Below are 10 crystals that contain sulfur. For each one the transverse speed of sound, Poisson's ratio, elastic constant C11 and shear modulus were calculated with PBEsol, using the unnamed code.

| crystal | structure | transverse speed of sound (km/s) | Poisson's ratio | C11 (GPa) | shear modulus (GPa) |
|---|---|---|---|---|---|
| Ge2SeS | R-3m | 3.11 | 0.204 | 133 | 50.8 |
| HfGeS4 | I4_1/a | 2.70 | 0.325 | 178 | 40.6 |
| CuGeAsS | R3m | 2.65 | 0.301 | 132 | 35.9 |
| FeCu3S4 | P-43m | 2.29 | 0.286 | 86 | 22.5 |
| La2TeS2 | P-3m1 | 2.15 | 0.316 | 90 | 24.7 |
| Mg2Cd4SeS5 | P3m1 | 2.04 | 0.365 | 87 | 17.2 |
| MgGaInS4 | R3m | 2.02 | 0.400 | 90 | 15.3 |
| Pb3SeS2 | I4/mmm | 1.99 | 0.267 | 98 | 31.6 |
| Zn3Hg2SeS4 | R3m | 1.97 | 0.342 | 95 | 23.4 |
| Zn5CdTe5S | P3m1 | 1.94 | 0.316 | 78 | 21.1 |

Ge2SeS has the highest transverse speed of sound in the table, 3.11 km/s. The lowest transverse speed of sound belongs to Zn5CdTe5S, with 1.94 km/s. There is a trend. A higher shear modulus tends to go with a higher transverse speed of sound. Compare Pb3SeS2 and FeCu3S4. The shear modulus is higher for Pb3SeS2, 31.6 GPa against 22.5 GPa. Still, the transverse speed of sound of Pb3SeS2 is lower, 1.99 km/s against 2.29 km/s.